# Calculated mean nearest-neighbour distance and band gap for crystals of space group R-3

Here are 13 crystals of space group R-3 with their mean nearest-neighbour distance and band gap. These values come from PBEsol calculations run in VASP. The mean atomic mass column needs no calculation at all, since the formula fixes it.

| crystal | mean nearest-neighbour distance (Å) | band gap (eV) | mean atomic mass (u) |
|---|---|---|---|
| Li3SbSe3 | 2.5915 | 1.65 | 54.21 |
| LiBiH6 | 1.9229 | 0.00 | 27.75 |
| CrMo2N3 | 2.0699 | 0.00 | 47.65 |
| Ta3RuO8 | 2.0220 | 0.00 | 64.33 |
| CoNiS3 | 2.2054 | 0.00 | 42.76 |
| LiMo6Se8 | 2.5226 | 0.00 | 80.96 |
| InMo6Se8 | 2.5476 | 0.00 | 88.15 |
| CoNiO3 | 1.8720 | 0.00 | 33.12 |
| Sc2MnFeO6 | 1.9546 | 0.00 | 29.67 |
| CaMnO3 | 1.9683 | 1.62 | 28.60 |
| SnPb6Se7 | 3.0168 | 0.00 | 136.76 |
| CoNiSe3 | 2.3310 | 0.00 | 70.91 |
| NaMnCl3 | 2.5341 | 2.04 | 36.86 |

In this set, SnPb6Se7 has the largest mean nearest-neighbour distance, 3.0168 Å, and CoNiO3 the smallest, 1.8720 Å. Mean atomic mass and mean nearest-neighbour distance broadly move in the same direction in this set: a higher mean atomic mass tends to come with a larger mean nearest-neighbour distance. Ta3RuO8 and NaMnCl3 go against the trend. The mean atomic mass is higher for Ta3RuO8 (64.33 u versus 36.86 u), but the mean nearest-neighbour distance of Ta3RuO8 (2.0220 Å) is smaller than that of NaMnCl3 (2.5341 Å). A clean example is CoNiO3 1.8720 Å, CoNiS3 2.2054 Å, CoNiSe3 2.3310 Å: one element runs down its group and the mean nearest-neighbour distance increases steadily. As a rule, band gaps from PBEsol come out smaller than those found by measurement.